For 7 crystals that contain sulfur I ran LDA calculations in SIESTA 5.4.2. The table gives the resulting effective hole mass and minimum direct gap. The structures were relaxed beforehand with rev-vdW-DF2. The mean atomic mass column comes straight from the formula.

\begin{tabular}{lrrrr}
\hline
crystal & structure & hole mass (mₑ) & minimum direct gap (eV) & mean atomic mass (u) \\
\hline
W4Te2Se3S3 & P3m1 & 0.76 & 0.9 & 110.30 \\
Sb4Te3S3 & Cm & 0.20 & 0.6 & 96.60 \\
Ge2Sn2Se3S & Pm & 0.26 & 0.8 & 81.46 \\
Ge4TeSeS2 & Pm & 0.62 & 0.7 & 70.15 \\
Ge3SnSe2S2 & Pm & 0.54 & 1.0 & 69.83 \\
Zr2SeS3 & P3m1 & 0.29 & 0.9 & 59.60 \\
SiSn2S4 & P2\_1/c & 1.32 & 1.8 & 56.25 \\
\hline
\end{tabular}

The minimum direct gap ranges from 0.6 eV for Sb4Te3S3 to 1.8 eV for SiSn2S4. Where the effective hole mass is larger, the minimum direct gap is mostly larger as well.

Ge4TeSeS2 and Zr2SeS3 go against this. Ge4TeSeS2 has the larger effective hole mass (0.62 mₑ against 0.29 mₑ), yet its minimum direct gap is smaller: 0.7 eV against 0.9 eV. 3 crystals contain tin. Their minimum direct gap averages 1.2 eV, against 0.8 eV for the remaining ones.